For 11 crystals of three elements, the mean nearest-neighbour distance and density were computed at the PBE+D3(BJ) level with VASP. The values are given in the table. The mean atomic mass in the table was obtained directly from the formula and not from the calculations.

```
crystal,mean atomic mass (u),mean nearest-neighbour distance (Å),density (g/cm³)
Be5CdO6 (Cm),21.12,1.6704,4.271
GaAl3As4 (Pm),56.29,2.4523,4.098
Mo4SeS7 (P3m1),57.27,2.4100,5.418
Bi3As5O12 (P1),59.68,1.8513,6.035
Sn3Se2S4 (C2/m),71.37,2.6054,5.001
TiMoSe4 (Pmma),76.62,2.5288,6.298
TaW3S8 (Pmm2),82.41,2.4150,7.742
Al2BiSb (P4mm),96.18,2.7998,5.996
InCuSn (I4mm),99.03,2.8448,8.073
GaInTe2 (P3m1),109.94,2.6949,5.603
Sc2Bi2Te3 (R-3m),127.24,2.9727,7.202
```

Among these crystals, the mean nearest-neighbour distance was largest for Sc2Bi2Te3, with 2.9727 Å, and smallest for Be5CdO6, with 1.6704 Å. Across the table, the mean nearest-neighbour distance and the mean atomic mass mostly increased together. Against this tendency, the mean nearest-neighbour distance of GaAl3As4 (2.4523 Å) exceeded that of Bi3As5O12 (1.8513 Å), while the mean atomic mass of GaAl3As4, at 56.29 u, was lower than that of Bi3As5O12, at 59.68 u. A further exception was found for Sn3Se2S4 and TaW3S8: Sn3Se2S4 had the larger mean nearest-neighbour distance (2.6054 Å against 2.4150 Å), yet its mean atomic mass of 71.37 u was lower than the 82.41 u of TaW3S8.